Distance to the site's neighbours and maximum atomic spin moment of point defects in crystals that contain tantalum

Using the unnamed code with PBEsol, we calculated the distance to the site's neighbours and maximum atomic spin moment for 10 point defects in crystals that contain tantalum. The table shows what came out.

```
crystal,crystal structure,defect,mean distance to neighbours (Å),max. spin moment of an atom (μB)
Ta2NiO6,P4_2/mnm,"Cu-doped, cell of 36 atoms",2.085,1.565
TaCo4Ir,F-43m,"Fe-doped, cell of 24 atoms",2.321,2.181
Ta3Au,Pm-3n,"V-doped, cell of 32 atoms",2.979,0.652
Ta3NbN4O4,Cm,25% C,2.001,0.322
GdTaO4,C2/c,12.5% F,2.131,6.752
TaInO4,P2/c,3.12% P,2.434,0.388
K2TaSbO6,Fm-3m,"N-doped, cell of 40 atoms",1.997,0.490
ScTaO4,P2/c,"C-doped, cell of 24 atoms",2.180,0.999
TaGaCd2P4,Pmm2,"Si-doped, cell of 32 atoms",2.615,0.104
TaAlCo2,Heusler,"Si-doped, cell of 32 atoms",2.508,0.998
```

- The distance to the site's neighbours spans from 1.997 Å for N-doped K2TaSbO6 to 2.979 Å for V-doped Ta3Au.
- We see no clear link between the distance to the site's neighbours and the maximum atomic spin moment among these crystals.
- The 6 crystals that contain oxygen have a mean distance to the site's neighbours of 2.138 Å, the others one of 2.606 Å.